# Results for crystals that contain selenium: effective electron mass and minimum direct gap

All values in the table come from LDA calculations in GPAW, and they cover the effective electron mass and minimum direct gap of 12 crystals that contain selenium. For the geometries, I used structures relaxed with r2SCAN+D3(BJ).

```
crystal     structure  electron mass (mₑ)  minimum direct gap (eV)
SeO2             Aea2                 1.3                      1.9
P8TeSe11           P1                 0.9                      1.5
W2Mo2TeSe7         Pm                 0.7                      1.1
ZrSeS2             Pm                 0.7                      0.8
Hf3SeS5            R3                 0.5                      1.3
WSeS            P-3m1                 0.5                      1.6
SnSe2            Ibam                 0.5                      1.3
Hf3Se5S            R3                 0.5                      1.2
WSeS            P-6m2                 0.4                      0.9
Sb4Se3S3           Pm                 0.4                      0.9
Sn5Se7S3         P3m1                 0.3                      0.8
Ga3InSe3S        P3m1                 0.1                      0.5
```

Crystals with a larger minimum direct gap mostly have a larger effective electron mass as well, though not in every case. Compare Hf3SeS5 with ZrSeS2. The minimum direct gap of Hf3SeS5 is larger (1.3 eV against 0.8 eV), and still its effective electron mass of 0.5 mₑ is smaller than that of ZrSeS2, which is 0.7 mₑ. A mean minimum direct gap of 1.0 eV holds for the 8 crystals that contain sulfur, compared with 1.4 eV for the others. The largest minimum direct gap belongs to SeO2 (1.9 eV), while Ga3InSe3S has the smallest (0.5 eV).